We ran LDA calculations in CP2K for 10 crystals of three elements. The table shows the resulting density, minimum direct gap and volume per atom. Unlike the other columns, the mean atomic mass follows directly from the formula.

| crystal | mean atomic mass (u) | density (g/cm³) | minimum direct gap (eV) | volume per atom (Å³) |
|---|---|---|---|---|
| SiGeSn2 (P-4m2) | 85 | 5.293 | 0.33 | 26.5 |
| GaInSe2 (P3m1) | 86 | 5.498 | 0.26 | 25.9 |
| Mg7SeS6 (Imm2) | 32 | 2.286 | 2.62 | 22.9 |
| Al3SbP2 (Imm2) | 44 | 3.260 | 0.66 | 22.5 |
| AlInP2 (I-42d) | 51 | 3.805 | 1.56 | 22.2 |
| Sc2InN3 (I-4m2) | 41 | 4.780 | 1.98 | 14.3 |
| Cd2Sn3O8 (C2/m) | 55 | 6.853 | 1.21 | 13.2 |
| ScAlN2 (P-4m2) | 25 | 3.465 | 2.81 | 12.0 |
| BPO4 (I-4) | 18 | 2.887 | 8.05 | 10.1 |
| InB7N8 (Amm2) | 19 | 3.212 | 0.66 | 9.8 |

Cd2Sn3O8 has the highest density, at 6.853 g/cm³. Mg7SeS6 has the lowest density, at 2.286 g/cm³. The mean atomic mass and the density mostly go together: a higher mean atomic mass usually means a higher density. Mg7SeS6 and InB7N8 break the trend. With 32 u, the mean atomic mass of Mg7SeS6 is higher than the 19 u of InB7N8. The density of Mg7SeS6 is lower, though: 2.286 g/cm³ against 3.212 g/cm³. Mg7SeS6 is less dense than InB7N8 even with heavier atoms. Each atom takes up 22.9 Å³, against 9.8 Å³ in InB7N8. Density is the mean atomic mass over the volume per atom, so the extra room decides it.